We consider 9 crystals of space group I-4. Their mean nearest-neighbour distance, effective hole mass, density and band gap were calculated with SIESTA at the AM05 level and are listed below.

```
crystal     mean nearest-neighbour distance (Å)  hole mass (mₑ)  density (g/cm³)  band gap (eV)
NaAl2AgTe4                                 2.71             0.4             4.45          1.575
Sc2AlGaN4                                  1.97             2.7             4.00          2.744
AlGaAu2S4                                  2.34             0.3             6.11          0.538
CaIn2Te4                                   2.86             1.1             5.24          1.262
Y2AlGaN4                                   2.02             1.1             5.33          2.542
KLaZrTiO6                                  2.10             1.2             5.39          2.605
LiAl2AgTe4                                 2.67             0.4             4.63          1.895
AlGaIn2N4                                  1.98             0.4             6.01          1.068
LaScNb2O8                                  1.96             1.7             5.59          3.369
```

Of the crystals listed, LaScNb2O8 has the largest band gap, 3.369 eV, and AlGaAu2S4 the smallest, 0.538 eV. In general, a larger effective hole mass goes together with a larger band gap. An exception is CaIn2Te4. Its effective hole mass of 1.1 mₑ exceeds the 0.4 mₑ of LiAl2AgTe4, but its band gap, 1.262 eV, is smaller than that of LiAl2AgTe4, 1.895 eV.